### Crystals that contain yttrium, bulk modulus, elastic constant C44 and elastic constant C11 from calculation

Calculations with MACE-MPA-0 in MACE give the bulk modulus, elastic constant C44 and elastic constant C11 of the 9 crystals that contain yttrium shown in the table. Mean atomic masses derive from the formulas, not from the calculations.

| crystal | bulk modulus (GPa) | C44 (GPa) | mean atomic mass (u) | C11 (GPa) |
|---|---|---|---|---|
| YAl3Ga2N6 (P3m1) | 208.80 | 117 | 32.8 | 394 |
| LuYO3 (R3c) | 146.13 | 74 | 62.4 | 266 |
| LuYBiSb (R3m) | 56.44 | 45 | 148.7 | 97 |
| LaY2N3 (P-3m1) | 141.56 | 89 | 59.8 | 264 |
| Y3ScNi4Sb4 (P-43m) | 98.55 | 53 | 86.1 | 184 |
| LuYAl2O6 (Fm-3m) | 196.78 | 144 | 41.4 | 367 |
| YSc3B8 (P6/mmm) | 209.33 | 153 | 25.9 | 461 |
| YInSeO (R3m) | 50.87 | 20 | 74.7 | 102 |
| YSc2GaN4 (P4/mmm) | 178.64 | 104 | 38.1 | 329 |

- Crystals with a higher bulk modulus generally have a higher elastic constant C11.
- LuYBiSb departs from this: its bulk modulus is higher than that of YInSeO (56.44 GPa against 50.87 GPa), yet its elastic constant C11 is lower (97 GPa against 102 GPa).
- YInSeO has the lowest bulk modulus (50.87 GPa), and YSc3B8 the highest (209.33 GPa).